## On the elastic constant C44, Debye temperature, elastic constant C13 and volume per atom of crystals that contain tungsten

We consider here 16 crystals that contain tungsten, whose elastic constant C44, Debye temperature, elastic constant C13 and volume per atom were computed with PET-OMat-S in UPET and are listed in the table that follows.

| crystal | C44 (GPa) | elastic Debye temperature (K) | C13 (GPa) | volume per atom (Å³) |
|---|---|---|---|---|
| NbW4 (I4/mmm) | 101 | 340.4 | 176 | 16.544 |
| Ti3W5 (R32) | 74 | 289.3 | 179 | 16.367 |
| RuW (P4/mmm) | 155 | 379.5 | 234 | 15.024 |
| Zr2TaWN2 (P4mm) | 42 | 308.9 | 100 | 14.709 |
| TaRu6W (P4/mmm) | 180 | 425.8 | 219 | 14.583 |
| HfAl2W3C2 (P3m1) | 122 | 397.2 | 146 | 14.141 |
| NiWP2 (P-3m1) | 134 | 447.5 | 135 | 13.652 |
| WMoC (I4_1md) | 146 | 499.3 | 162 | 12.641 |
| W3MoN4 (P3m1) | 53 | 370.1 | 197 | 11.902 |
| Ta2Co9W (R3m) | 108 | 452.0 | 127 | 11.843 |
| Ni4W (I4/m) | 135 | 404.1 | 190 | 11.667 |
| Hf3VWC5 (R3m) | 203 | 564.1 | 158 | 11.326 |
| CrWMoC2 (R3m) | 54 | 407.3 | 220 | 10.993 |
| Ta3W2C5 (R-3m) | 186 | 500.8 | 238 | 10.932 |
| Ta3WN4 (P-6m2) | 171 | 550.1 | 185 | 10.822 |
| NbCrW2N4 (P3m1) | 151 | 591.3 | 159 | 10.084 |

A higher Debye temperature tends to go with a smaller volume per atom in this table. The tendency does not hold for TaRu6W and W3MoN4. Although the Debye temperature of TaRu6W is higher (425.8 K as against 370.1 K), its volume per atom of 14.583 Å³ is larger than the 11.902 Å³ of W3MoN4. The extremes of Debye temperature are found in NbCrW2N4 (591.3 K) and Ti3W5 (289.3 K).